Calculations with PET-OMat-S in UPET 0.3.1 provide the elastic constant C44, volume per atom and formation energy of the 15 crystals that contain silicon shown in the table below.

| crystal | C44 (GPa) | volume per atom (Å³) | formation energy (eV/atom) |
|---|---|---|---|
| HfTiRu4Si4 (P4/mmm) | 42.15 | 15.4 | -0.612 |
| Y4MnFe3Si4 (P-4m2) | 46.62 | 17.9 | -0.628 |
| PtRuSiGe (P4mm) | 80.72 | 14.8 | -0.336 |
| Ni6SiGe2 (P-6) | 92.49 | 11.7 | -0.376 |
| NbNiRuSi2 (I-4m2) | 56.27 | 14.1 | -0.475 |
| Ti2V2SiGe (P4mm) | 79.60 | 14.9 | -0.615 |
| Mn4Co2SiGe (P-4m2) | 134.18 | 11.5 | -0.299 |
| Ni2Mo3Si10 (I4/mmm) | 114.15 | 14.7 | -0.214 |
| CaSiGe (R3m) | 39.77 | 23.5 | -0.418 |
| AlCo5Si4 (P4/mmm) | 91.51 | 11.0 | -0.479 |
| YTaBe2Si2 (P-3m1) | 117.81 | 14.9 | -0.516 |
| Ti4Si3Ge (R3) | 4.69 | 15.5 | -0.515 |
| Si3Ge5Pb3C (P3m1) | 26.33 | 24.9 | 0.435 |
| Si3As4 (P-43m) | 53.19 | 22.1 | -0.008 |
| Zr6AlSiC4 (P-6m2) | 101.69 | 15.6 | -0.834 |

Crystals with a higher elastic constant C44 tend, on the whole, to have a smaller volume per atom. Zr6AlSiC4 departs from this tendency. Its elastic constant C44 is higher than that of NbNiRuSi2 (101.69 GPa against 56.27 GPa), yet its volume per atom is larger (15.6 Å³ against 14.1 Å³). Another such case is that of YTaBe2Si2 and AlCo5Si4. The elastic constant C44 of YTaBe2Si2, 117.81 GPa, is higher than that of AlCo5Si4, 91.51 GPa, whereas the volume per atom of YTaBe2Si2 (14.9 Å³) is larger than that of AlCo5Si4 (11.0 Å³). Of the crystals listed, Mn4Co2SiGe has the highest elastic constant C44, at 134.18 GPa, and Ti4Si3Ge the lowest elastic constant C44, at 4.69 GPa. Of the crystals in the table, 3 contain titanium. Their mean elastic constant C44 is 42.15 GPa, while that of the remaining crystals is 79.56 GPa.